For 14 crystals of space group Cm, the table gives the band gaps obtained from HSE06 calculations in VASP. Before these calculations, all structures were relaxed with PBEsol. Mean atomic masses in the table follow directly from the formulas and are not results of the calculations.

| crystal | band gap (eV) | mean atomic mass (u) |
|---|---|---|
| Sn4Te3S5 | 0.000 | 84.83 |
| In3AsP2 | 1.197 | 80.22 |
| ScSbTe2S | 0.000 | 90.80 |
| AlGa2AsP2 | 2.144 | 50.55 |
| AlIn3SbP3 | 0.176 | 73.27 |
| LuY3Si6N8O6 | 4.078 | 34.09 |
| Si3GeSn2 | 0.752 | 65.72 |
| ScAlN2 | 1.659 | 24.99 |
| LaScTaNbO8 | 4.557 | 48.81 |
| AlIn2BP4 | 1.049 | 48.92 |
| Ba2SrTi3O9 | 3.539 | 43.32 |
| Zn4CdTe5 | 1.866 | 101.19 |
| Al5InP6 | 2.288 | 36.30 |
| LaYSc2O6 | 4.832 | 41.37 |

Of the entries, 4 contain oxygen, and their mean band gap is 4.252 eV, compared with 1.113 eV for the remaining crystals. Taken over the whole table, a lower mean atomic mass is mostly found together with a larger band gap. Compare LaScTaNbO8 and ScAlN2. Although the band gap of LaScTaNbO8 is larger (4.557 eV against 1.659 eV), its mean atomic mass (48.81 u) is higher than the 24.99 u of ScAlN2. A further case runs counter to this pattern. Of the two, Zn4CdTe5 has the larger band gap (1.866 eV, against 0.176 eV for AlIn3SbP3), and still its mean atomic mass is higher, with 101.19 u compared with 73.27 u.